Overview of crystals that contain nitrogen with calculated volume per atom and minimum direct gap

This table gives calculated values, not measured ones: the volume per atom and minimum direct gap of 18 crystals that contain nitrogen, obtained with PBE in GPAW 26.7.0.

| crystal | structure | volume per atom (Å³) | minimum direct gap (eV) |
|---|---|---|---|
| Sc2AlInN4 | Cmmm | 11.12 | 0.964 |
| ScIn2N3 | Cmc2_1 | 15.45 | 1.664 |
| BaCNClO | P2_1/m | 20.15 | 5.398 |
| ZrRuN2 | R-3m | 10.63 | 0.703 |
| SrSnN2 | P4/nmm | 17.03 | 0.846 |
| ScIn7N8 | C2/m | 12.77 | 0.316 |
| ZrSi4GeN8 | F-43m | 9.67 | 2.907 |
| LiFeN | P6_3mc | 10.93 | 0.579 |
| Si3N4 | P31c | 10.78 | 4.720 |
| ScB3N4 | P-43m | 7.87 | 3.540 |
| NaSbN2 | R-3m | 12.87 | 1.843 |
| Zr3Si3N8 | P-6 | 13.85 | 2.150 |
| HfGe5N8 | I-4 | 12.43 | 1.161 |
| Ba3BiN | P6_3/mmc | 35.26 | 0.738 |
| YSc2InN4 | P4/mmm | 12.73 | 0.355 |
| InAlN2 | Pmc2_1 | 13.09 | 1.265 |
| CaMgHN | I-4m2 | 13.55 | 1.858 |
| ScGaN2 | P-4m2 | 13.39 | 2.619 |

The minimum direct gap ranges from 0.316 eV for ScIn7N8 to 5.398 eV for BaCNClO. We find no clear link between the minimum direct gap and the volume per atom in this set. The 3 crystals that contain silicon have a mean minimum direct gap of 3.259 eV, the others a mean of 1.590 eV.